Films with (11-20) faces: calculated work function, surface energy and density of states near the Fermi level

This screening covered 11 films with (11-20) faces. Their work function, surface energy and density of states near the Fermi level were computed with PBE in GPAW 26.7.0 and are collected in the table.

```json
[
  {"crystal": "GeSnC2(11-20)", "crystal structure": "R3m", "film": "6.8 Å", "work function (eV)": 4.24, "surface energy (J/m²)": 0.580, "DOS within 0.2 eV of the Fermi level (states/eV per atom)": 0.19},
  {"crystal": "VAlC2(11-20)", "crystal structure": "P3m1", "film": "5.1 Å", "work function (eV)": 4.07, "surface energy (J/m²)": 1.738, "DOS within 0.2 eV of the Fermi level (states/eV per atom)": 0.39},
  {"crystal": "Cr2SbAs(11-20)", "crystal structure": "P-6m2", "film": "5.7 Å", "work function (eV)": 4.53, "surface energy (J/m²)": 1.120, "DOS within 0.2 eV of the Fermi level (states/eV per atom)": 0.56},
  {"crystal": "GaAg2Sn(11-20)", "crystal structure": "P-6m2", "film": "4.8 Å", "work function (eV)": 4.35, "surface energy (J/m²)": 0.487, "DOS within 0.2 eV of the Fermi level (states/eV per atom)": 0.45},
  {"crystal": "Si2GeC(11-20)", "crystal structure": "P3m1", "film": "5.3 Å", "work function (eV)": 5.11, "surface energy (J/m²)": 1.016, "DOS within 0.2 eV of the Fermi level (states/eV per atom)": 0.54},
  {"crystal": "BaHfCCl(11-20)", "crystal structure": "R3m", "film": "5.4 Å", "work function (eV)": 1.96, "surface energy (J/m²)": 0.526, "DOS within 0.2 eV of the Fermi level (states/eV per atom)": 0.37},
  {"crystal": "MoB2(11-20)", "crystal structure": "R-3m", "film": "4.5 Å", "work function (eV)": 4.87, "surface energy (J/m²)": 2.990, "DOS within 0.2 eV of the Fermi level (states/eV per atom)": 0.35},
  {"crystal": "CoCuSi4(11-20)", "crystal structure": "R-3m", "film": "3.9 Å", "work function (eV)": 4.51, "surface energy (J/m²)": 1.160, "DOS within 0.2 eV of the Fermi level (states/eV per atom)": 0.41},
  {"crystal": "TaWMo(11-20)", "crystal structure": "P3m1", "film": "11.3 Å", "work function (eV)": 4.62, "surface energy (J/m²)": 2.900, "DOS within 0.2 eV of the Fermi level (states/eV per atom)": 0.67},
  {"crystal": "Lu(11-20)", "crystal structure": "hcp", "film": "10.5 Å", "work function (eV)": 3.10, "surface energy (J/m²)": 1.136, "DOS within 0.2 eV of the Fermi level (states/eV per atom)": 1.85},
  {"crystal": "InNi4Sb(11-20)", "crystal structure": "P-6m2", "film": "4.3 Å", "work function (eV)": 4.46, "surface energy (J/m²)": 0.968, "DOS within 0.2 eV of the Fermi level (states/eV per atom)": 1.17}
]
```

The highest density of states near the Fermi level in the table, 1.85 states/eV per atom, is found for Lu(11-20). At the other end, GeSnC2(11-20) has the lowest density of states near the Fermi level, 0.19 states/eV per atom. The density of states near the Fermi level and the work function appear to vary independently here.